# Gap between filled and empty levels and maximum atomic spin moment across point defects in crystals that contain potassium

Calculations with PBE in CP2K 2026.2 gave the gap between filled and empty levels and maximum atomic spin moment listed here. The table holds 9 point defects in crystals that contain potassium. The crystal structures were relaxed beforehand with PBEsol.

| crystal | crystal structure | defect | gap between filled and empty levels (eV) | max. spin moment of an atom (μB) |
|---|---|---|---|---|
| KFeSe2 | C2/c | Se vacancy, cell of 31 atoms | 0.530 | 3.1 |
| K5CuSb2 | R-3m | 14.3% Pb, +1.2% biaxial strain in the (0001) plane | 0.366 | 0.5 |
| KNbO3 | R3m | Hf-doped, cell of 35 atoms | 0.000 | 0.1 |
| KClO3 | R3m | Sr-doped, cell of 35 atoms | 0.000 | 0.2 |
| KLaC4 | C2 | C vacancy (5-fold site), cell of 23 atoms | 0.450 | 1.5 |
| K4HgAsP | R3m | Si-doped, cell of 28 atoms | 0.000 | 0.6 |
| KNiPS4 | P4_2/mnm | Ba-doped, cell of 28 atoms | 0.000 | 0.3 |
| KAgO | I4/mmm | Co-doped, cell of 36 atoms | 0.498 | 1.8 |
| K2V2MnO7 | P-42_1m | K vacancy, cell of 23 atoms | 0.205 | 4.6 |

Compare gap between filled and empty levels and maximum atomic spin moment. In most cases, the crystal with the larger gap between filled and empty levels also has the larger maximum atomic spin moment. The tendency does not hold for the C vacancy in KLaC4 and the K vacancy in K2V2MnO7. The gap between filled and empty levels is 0.450 eV for the C vacancy in KLaC4 and 0.205 eV for the K vacancy in K2V2MnO7. The maximum atomic spin moment is 1.5 μB for the C vacancy in KLaC4 and 4.6 μB for the K vacancy in K2V2MnO7, so smaller for the C vacancy in KLaC4.